We consider 8 crystals that contain oxygen. Their band gap, degree of spin polarisation near the Fermi level and volume per atom were calculated at the PBEsol level with VASP 6.6.1 and are listed in the table.

```
crystal            band gap (eV)  degree of spin polarisation (%)  volume per atom (Å³)
MnGa2GeO6 (P-6m2)           0.00                               25                  10.8
Sr2CaFeO4 (Pmmm)            0.00                               29                  14.8
MgZnCu2O4 (Pm)              0.00                               19                  11.5
ZrRuPb2O6 (R3m)             0.00                               80                  13.2
VMnB2O6 (R-3)               0.00                              100                   8.9
ErSbO4 (I-4m2)              0.00                              100                  14.8
BaLaFe2O6 (R32)             0.00                               46                  11.5
CoWPb2O6 (Fm-3m)            0.00                               99                  12.4
```

For these crystals, knowing the volume per atom says little about the degree of spin polarisation near the Fermi level.

Calculations with PBEsol usually underestimate band gaps relative to measurement.